**Table of crystals of space group P-4m2 with computed basal-plane lattice thermal conductivity at 300 K, density and lattice parameter a**

We computed basal-plane lattice thermal conductivity at 300 K, density and lattice parameter a with PET-MAD-S 1.6+D3(BJ) in UPET for 7 crystals of space group P-4m2, and the table gives the results.

```
crystal    basal-plane lattice thermal conductivity at 300 K (W/(m K))  density (g/cm³)  a (Å)
GePbC2                                                            90.0             8.46   3.44
Li2Zn2AsP                                                          7.6             4.36   4.07
AlInAs2                                                           26.8             4.82   4.13
GeSnC2                                                           118.4             6.48   3.38
CdZnS2                                                            14.3             4.58   3.93
GeSiC2                                                           229.4             4.70   3.15
In2SbAs                                                           12.9             5.70   4.43
```

For the basal-plane lattice thermal conductivity at 300 K, the extremes are GeSiC2 (229.4 W/(m K)) and Li2Zn2AsP (7.6 W/(m K)). For most of these crystals, a larger lattice parameter a goes along with a lower basal-plane lattice thermal conductivity at 300 K. Look at AlInAs2 and Li2Zn2AsP to see that the rule is not strict: AlInAs2 has a larger lattice parameter a (4.13 Å against 4.07 Å), but a higher basal-plane lattice thermal conductivity at 300 K (26.8 W/(m K) against 7.6 W/(m K)). A mean basal-plane lattice thermal conductivity at 300 K of 145.9 W/(m K) holds for the 3 crystals that contain germanium, while the rest average 15.4 W/(m K).